## Table of minimum optical phonon frequency, elastic constant C13 and Debye temperature for crystals of space group R3m that contain sulfur

Below are 15 crystals of space group R3m that contain sulfur with their minimum optical phonon frequency, elastic constant C13 and Debye temperature. All values are calculated, with PET-MAD-S 1.6 in UPET 0.3.1.

| crystal | min. optical phonon at Γ (cm⁻¹) | C13 (GPa) | elastic Debye temperature (K) |
|---|---|---|---|
| Re3MoTe4S4 | 95 | 41.5 | 237.3 |
| Zn5Cd2S7 | 27 | 44.8 | 295.4 |
| NaBiSeS | 73 | 23.2 | 234.7 |
| MgPbSeS | 68 | 39.1 | 269.9 |
| Pt4Te3SeS4 | 71 | 28.8 | 187.1 |
| MgZn3HgS5 | 25 | 43.5 | 282.0 |
| ZnAlAsS | 73 | 35.9 | 371.5 |
| TiRe3Te4S4 | 84 | 31.5 | 215.9 |
| Sn4Te3SeS4 | 47 | 23.6 | 194.3 |
| Hf4Te3SeS4 | 53 | 20.1 | 209.8 |
| Zn4CdTe2S3 | 31 | 35.3 | 260.8 |
| Be4CdSe2S3 | 46 | 41.1 | 427.2 |
| ZnHgTeS | 33 | 30.7 | 191.1 |
| Zn7Se3S4 | 33 | 39.1 | 317.6 |
| Hg5Se4S | 17 | 34.3 | 139.2 |

In this table the highest elastic constant C13 belongs to Zn5Cd2S7, with 44.8 GPa, and the lowest elastic constant C13 to Hf4Te3SeS4, with 20.1 GPa. As a rule, the Debye temperature and the elastic constant C13 rise together in this table, though not in every case. One deviation concerns NaBiSeS and Hg5Se4S: with 234.7 K against 139.2 K, NaBiSeS has the higher Debye temperature, yet its elastic constant C13, 23.2 GPa, is lower than the 34.3 GPa of Hg5Se4S.